**Crystals of space group P-43m, calculated mean nearest-neighbour distance, isotopically pure lattice thermal conductivity at 300 K and Young's modulus**

We calculated mean nearest-neighbour distance, isotopically pure lattice thermal conductivity at 300 K and Young's modulus for 6 crystals of space group P-43m with PBEsol, using the unnamed plane-wave code. The table gives the results.

| crystal | mean nearest-neighbour distance (Å) | lattice thermal conductivity at 300 K, single isotopes (W/(m K)) | Young's modulus (GPa) |
|---|---|---|---|
| Zn3CdTe4 | 2.66 | 8 | 54.3 |
| Si3Ge5 | 2.41 | 68 | 133.6 |
| Si7Ge | 2.36 | 60 | 147.8 |
| In4Sb3As | 2.73 | 10 | 54.9 |
| Zn3CdS4 | 2.35 | 17 | 76.2 |
| Si5Ge3 | 2.37 | 87 | 141.8 |

Where the isotopically pure lattice thermal conductivity at 300 K is higher, the Young's modulus is mostly higher as well. Against this tendency, Si3Ge5 has a higher isotopically pure lattice thermal conductivity at 300 K than Si7Ge (68 W/(m K) against 60 W/(m K)) and still a lower Young's modulus (133.6 GPa against 147.8 GPa).